Values of net spin moments per atom for crystals that contain nickel

Calculations with PBE in Quantum ESPRESSO 7.5 yield the net spin moments per atom of the 8 crystals that contain nickel in the table. Structural relaxation had been carried out separately, with PBEsol. Unlike the other columns, the mean atomic mass is fixed by the formula alone.

| crystal | structure | net moment per atom (μB) | mean atomic mass (u) |
|---|---|---|---|
| FeNiPt2 | Pmmm | 1.06 | 126 |
| Mn2NiCuBiSb | Pmm2 | 1.45 | 94 |
| FeNi4Pt | P3m1 | 0.91 | 81 |
| MnFeNi9Pt | P3m1 | 1.01 | 70 |
| MnNi | P4/mmm | 0.00 | 57 |
| MnNi2Si | P4_2/mmc | 0.94 | 50 |
| ZnNi3O4 | R-3m | 0.00 | 38 |
| TiNi2O4 | spinel | 0.57 | 33 |

The net spin moment per atom and the mean atomic mass tend to increase together across the table. The tendency does not hold for TiNi2O4 and MnNi: the net spin moment per atom of TiNi2O4 is larger (0.57 μB against 0.00 μB), but its mean atomic mass, 33 u, is lower than that of MnNi, 57 u.